**Crystals of space group Cmmm compared by density, formation energy and mean nearest-neighbour distance**

For 9 crystals of space group Cmmm, the density, formation energy and mean nearest-neighbour distance shown below come from calculations with PET-OMat-S, run in UPET 0.3.1. No calculation was needed for the mean atomic mass, which the formula determines.

| crystal | mean atomic mass (u) | density (g/cm³) | formation energy (eV/atom) | mean nearest-neighbour distance (Å) |
|---|---|---|---|---|
| Hf2Ag | 154.95 | 12.64 | 0.10 | 3.011 |
| GaIn7 | 109.18 | 6.89 | 0.01 | 3.264 |
| NbMo | 94.43 | 9.27 | -0.06 | 2.785 |
| Zn4Ni3Ag | 68.18 | 8.70 | -0.18 | 2.549 |
| HfTi4Ta2VSi8 | 62.97 | 6.88 | -0.40 | 2.587 |
| Ti2AlGa | 48.11 | 5.00 | -0.44 | 2.810 |
| CoMoSi4 | 44.54 | 5.63 | -0.15 | 2.517 |
| VNi3Si8 | 37.64 | 4.53 | -0.23 | 2.363 |
| YScAl2N4 | 30.48 | 4.53 | -1.25 | 2.209 |

Looking at mean nearest-neighbour distance alone, GaIn7 leads with 3.264 Å, and YScAl2N4 trails with 2.209 Å. Where the mean nearest-neighbour distance is larger, the mean atomic mass is mostly higher too. Not every pair fits. With a mean nearest-neighbour distance of 2.810 Å, Ti2AlGa is ahead of Zn4Ni3Ag at 2.549 Å, but its mean atomic mass of 48.11 u is lower than the 68.18 u of Zn4Ni3Ag.